Computed net spin moment per atom and band gap of crystals that contain fluorine

Here you will find calculated values of the net spin moment per atom and band gap for 10 crystals that contain fluorine. The calculations were done with r2SCAN in VASP. All crystal structures in this set come from an earlier relaxation with PBEsol.

| crystal | structure | net moment per atom (μB) | band gap (eV) |
|---|---|---|---|
| MgFeF4 | Cmmm | 0.7 | 0.0 |
| MnAgF3 | cubic perovskite | 0.0 | 0.0 |
| InRuF4 | P-43m | 0.6 | 0.0 |
| CaMnAsF | P4/nmm | 0.0 | 0.7 |
| NaMnF4 | Cmmm | 0.7 | 0.7 |
| RbKMnF4 | I4mm | 0.7 | 2.4 |
| Cs2NaFeF6 | Fm-3m | 0.5 | 2.8 |
| NaNiF3 | Cmcm | 0.4 | 3.1 |
| Li2MnF6 | P-31c | 0.3 | 3.4 |
| Cs2MnF6 | Fm-3m | 0.3 | 3.5 |

Knowing the band gap of a crystal in this set does not tell you much about its net spin moment per atom.